### Calculated lattice parameter a and birefringence of crystals of space group R-3c

The unnamed code was used with PBEsol to calculate the lattice parameter a and birefringence of 7 crystals of space group R-3c. The table gives the results. The mean atomic mass is not a calculated result. It follows from the formula.

| crystal | mean atomic mass (u) | a (Å) | birefringence, extraordinary less ordinary index |
|---|---|---|---|
| LaInO3 | 60.3 | 5.88 | -0.127 |
| LuGaO3 | 58.5 | 5.39 | -0.068 |
| TaHO3 | 46.0 | 4.64 | -0.033 |
| Lu2S3 | 89.2 | 6.66 | -0.017 |
| ScF3 | 25.5 | 5.68 | 0.000 |
| InF3 | 43.0 | 5.41 | 0.015 |
| In2C3N6 | 31.8 | 6.10 | 0.644 |

The mean atomic mass tends to fall as the birefringence rises. It is mostly lower where the birefringence is higher. Lu2S3 is an exception. Its birefringence is higher than that of LuGaO3, -0.017 against -0.068. Yet its mean atomic mass is higher, 89.2 u against 58.5 u. The birefringence ranges from -0.127 for LaInO3 to 0.644 for In2C3N6. The crystals that contain oxygen number 3. They have a mean birefringence of -0.076. For the rest it is 0.161.